For 11 crystals of space group Pm, the table gives densities of states near the Fermi level as calculated with LAK in VASP. Before these calculations, all structures had been relaxed with PBE. The mean atomic mass is not a calculated result but follows from the formula.

```
crystal,mean atomic mass (u),DOS within 0.2 eV of the Fermi level (states/eV per atom)
PtIrSiGe,122,0.14
Pd5PtSiGe2,100,0.21
Ni2PdPtSi4,66,0.25
Pt4Si3Ge,117,0.23
Si3GeSn4,79,0.04
PdPt3Si3Ge,106,0.24
Ni3RuSi3Ge,54,0.22
Zn2SnPb,114,0.37
Co3PdGe4,72,0.38
PdPt3Ge4,123,0.24
Ni4Si3Ge,49,0.25
```

In this table, density of states near the Fermi level and mean atomic mass show no clear relation.